### Change in volume per atom, distance to the site's neighbours and density of states near the Fermi level of point defects in crystals that contain oxygen

For 8 point defects in crystals that contain oxygen I give here the change in volume per atom, distance to the site's neighbours and density of states near the Fermi level. The values come from my own calculations with PBEsol, run in the unnamed plane-wave code.

| crystal | crystal structure | defect | change in volume (%) | mean distance to neighbours (Å) | DOS within 0.4 eV of the Fermi level (states/eV per atom) |
|---|---|---|---|---|---|
| BaRuO3 | P6_3/mmc | N-doped, cell of 30 atoms | 0.4 | 1.8932 | 0.6 |
| Ba2Mn2Bi2O | P6_3/mmc | 25% Ga | 0.4 | 1.9596 | 0.4 |
| Al2NiO4 | spinel | Ti-doped, cell of 28 atoms | 1.7 | 1.9735 | 0.4 |
| SrNi4O8 | R-3m | Pd-doped, cell of 26 atoms | 1.8 | 1.9734 | 0.5 |
| ReO3 | P6_322 | 25% Nb, +1.5% biaxial strain in the (0001) plane | 1.8 | 1.9721 | 0.2 |
| CdO | rock salt | 3.7% As | 2.5 | 2.5565 | 0.1 |
| VO2 | P4_2/mnm | Sn-doped, cell of 24 atoms | 3.4 | 2.0490 | 0.5 |
| Ba2MnFeO6 | P4/mmm | 16.7% F | 4.0 | 2.0156 | 0.3 |

- I see a general tendency for the distance to the site's neighbours to be larger in crystals whose change in volume per atom is larger.
- The tendency does not hold for Ba2MnFeO6 with 16.7% F and CdO with 3.7% As: with 4.0 % the change in volume per atom of Ba2MnFeO6 with 16.7% F is larger than the 2.5 % of CdO with 3.7% As, while the distance to the site's neighbours of Ba2MnFeO6 with 16.7% F, 2.0156 Å, is smaller than that of CdO with 3.7% As, 2.5565 Å.
- No crystal here exceeds the distance to the site's neighbours of CdO with 3.7% As, which is 2.5565 Å, and none falls below that of N-doped BaRuO3, which is 1.8932 Å.